In this round I calculated effective electron mass and band gap for 6 crystals that contain oxygen using VASP with optB86b-vdW, and I list the values here. The crystal structures used here had already been relaxed with LDA before I ran these calculations. Mean atomic masses follow from the formulas alone. They are not output of the calculations.

| crystal | structure | electron mass (mₑ) | band gap (eV) | mean atomic mass (u) |
|---|---|---|---|---|
| KNaTaNbO6 | R3 | 0.57 | 2.341 | 43.19 |
| NaLiTaNbO6 | R3 | 1.09 | 3.278 | 39.98 |
| Sr3Ti2SnO9 | P-3m1 | 1.16 | 2.655 | 41.42 |
| Sr3HfTi2O9 | P-3m1 | 0.60 | 2.310 | 45.41 |
| Sr3Ti2PbO9 | P-3m1 | 0.54 | 2.690 | 47.32 |
| NaTaNbCuO6 | R3 | 0.85 | 0.857 | 45.64 |

As far as I can see, the mean atomic mass tends to run against the effective electron mass: where the effective electron mass is larger, the mean atomic mass is usually lower. The trend does not hold for NaTaNbCuO6 and KNaTaNbO6. Although the effective electron mass of NaTaNbCuO6 is larger (0.85 mₑ compared with 0.57 mₑ), its mean atomic mass of 45.64 u is higher than the 43.19 u of KNaTaNbO6. Among these results, Sr3Ti2PbO9 has the smallest effective electron mass (0.54 mₑ) and Sr3Ti2SnO9 the largest effective electron mass (1.16 mₑ).